Here we give calculated minimum direct gap, refractive index and maximum zone-centre phonon frequency without LO shift for 6 crystals that contain zirconium. All values come from PBE runs in the unnamed code.

\begin{tabular}{lrrrr}
\hline
crystal & structure & minimum direct gap (eV) & long-wavelength refractive index & max. phonon at Γ, no LO shift (cm⁻¹) \\
\hline
ZrSiO4 & F-43m & 4.89 & 1.5 & 1029 \\
Cs2ZrCl6 & Fm-3m & 3.71 & 1.7 & 307 \\
Rb2ZrCl6 & Fm-3m & 3.64 & 1.7 & 313 \\
ZrSi2N4 & I-42d & 3.18 & 2.6 & 881 \\
ZrSi4GeN8 & Pm & 2.61 & 2.3 & 1039 \\
ZrPtSn & half-Heusler & 1.59 & 4.2 & 183 \\
\hline
\end{tabular}

Broadly, a higher refractive index goes with a smaller minimum direct gap in this set. Compare ZrSi2N4 and ZrSi4GeN8: ZrSi2N4 has the higher refractive index, 2.6 against 2.3, yet its minimum direct gap of 3.18 eV is larger than the 2.61 eV found for ZrSi4GeN8. Of all entries, ZrSiO4 has the largest minimum direct gap, at 4.89 eV, and ZrPtSn the smallest, at 1.59 eV.